The table lists net spin moment per atom, degree of spin polarisation near the Fermi level and volume per atom for 6 crystals that contain aluminium. All values were calculated with PBEsol in GPAW 26.7.0.

| crystal | structure | net moment per atom (μB) | degree of spin polarisation (%) | volume per atom (Å³) |
|---|---|---|---|---|
| Al2Ni2Cu3Ag3 | Pm | 0.037 | 14.69 | 13.565 |
| AlRuBi2O6 | C2/m | 0.073 | 21.53 | 11.671 |
| Al2Co3Ni | Amm2 | 0.638 | 63.17 | 11.278 |
| Mn4Al5Co | P4/mmm | 0.885 | 26.81 | 12.509 |
| Mn2AlAs3 | P-6m2 | 0.947 | 25.63 | 16.540 |
| MnAlCo2 | Heusler | 1.003 | 83.94 | 11.207 |

The degree of spin polarisation near the Fermi level and the volume per atom tend to move in opposite directions in this table. The tendency does not hold for Mn4Al5Co and AlRuBi2O6. Here Mn4Al5Co has the higher degree of spin polarisation near the Fermi level, 26.81 % against 21.53 %, but a larger volume per atom, 12.509 Å³ against 11.671 Å³. Mn2AlAs3 has the largest volume per atom in the table, at 16.540 Å³. MnAlCo2 has the smallest, at 11.207 Å³.